The elastic constant C44, bulk modulus, density and minimum optical phonon frequency tabulated here were calculated for 14 crystals of three elements. The calculations used PET-OMat-S and were run in UPET 0.3.1.

```
crystal    structure  C44 (GPa)  bulk modulus (GPa)  density (g/cm³)  min. optical phonon at Γ (cm⁻¹)
K3Cd2Cl7      I4/mmm        6.5                23.1            2.703                              -31
B2TeS2        I4_1md       50.7                74.0            4.154                               63
Ti2Al3Co3      P-4m2       82.6               144.0            5.496                              107
MgCd4O5        I-4m2       34.8                94.9            5.748                               51
NbVN2           P3m1       29.5               216.2            5.856                              125
CaMnPb        P4/nmm       25.0                40.8            6.378                               56
GaInBi2         P3m1       12.9                32.2            6.730                               22
Hf3As2S3       P-62m       14.8                96.0            7.820                               78
Al4RhRu3       Im-3m      116.9               194.3            7.886                              107
TaV5N6         P-6m2      209.3               344.7            7.955                               95
Ni3Cu7Ag2      P-4m2       73.1               145.6            9.279                               79
Co2Ni3Pd        P3m1       75.4               185.8            9.474                               66
AlWMo           I4mm       83.3               190.7           10.814                              161
GdScIr4        F-43m       93.3               199.7           15.228                               14
```

The elastic constant C44 and the bulk modulus broadly rise together: entries whose elastic constant C44 is higher mostly have a bulk modulus that is higher too. One departure from the trend involves Ti2Al3Co3 and NbVN2. The elastic constant C44 is 82.6 GPa for Ti2Al3Co3 and 29.5 GPa for NbVN2, whereas the bulk modulus is 144.0 GPa and 216.2 GPa respectively, so the bulk modulus of Ti2Al3Co3 is lower despite its higher elastic constant C44.

By convention, imaginary phonon frequencies are reported here as negative numbers. Their presence indicates that the structure is unstable in the form considered.